# Data on maximum atomic spin moment, degree of spin polarisation near the Fermi level and density of states near the Fermi level for crystals of two elements

The table below holds the maximum atomic spin moment, degree of spin polarisation near the Fermi level and density of states near the Fermi level of 11 crystals of two elements, obtained from PW91 calculations performed in PySCF. The crystal structures were relaxed beforehand with PBEsol.

| crystal | structure | max. spin moment of an atom (μB) | degree of spin polarisation (%) | DOS within 0.2 eV of the Fermi level (states/eV per atom) |
|---|---|---|---|---|
| Ni3Pt | Cu3Au type | 0.7 | 68.5 | 1.51 |
| Mn3Pt | Cu3Au type | 0.8 | 13.9 | 1.12 |
| Fe3Pt | Cu3Au type | 2.8 | 57.3 | 1.06 |
| MnTe | NiAs type | 3.9 | 29.5 | 0.84 |
| MnS | NiAs type | 2.3 | 16.4 | 0.64 |
| FeNi | P4/mmm | 2.7 | 43.9 | 0.59 |
| SmS | rock salt | 6.0 | 79.9 | 0.58 |
| VSn2 | P6_422 | 1.0 | 13.0 | 0.57 |
| GdAs | rock salt | 7.0 | 12.1 | 0.12 |
| GdP | rock salt | 7.1 | 15.0 | 0.12 |
| GdN | rock salt | 7.1 | 85.5 | 0.05 |

A nearly equal density of states near the Fermi level does not imply a similar maximum atomic spin moment: SmS and VSn2 show 0.58 states/eV per atom and 0.57 states/eV per atom, but 6.0 μB and 1.0 μB. A higher density of states near the Fermi level mostly goes with a smaller maximum atomic spin moment. MnTe departs from this trend: its density of states near the Fermi level of 0.84 states/eV per atom exceeds the 0.57 states/eV per atom of VSn2, yet its maximum atomic spin moment of 3.9 μB is larger than the 1.0 μB of VSn2. A mean maximum atomic spin moment of 7.1 μB is found for the 3 crystals that contain gadolinium, against 2.5 μB for all others.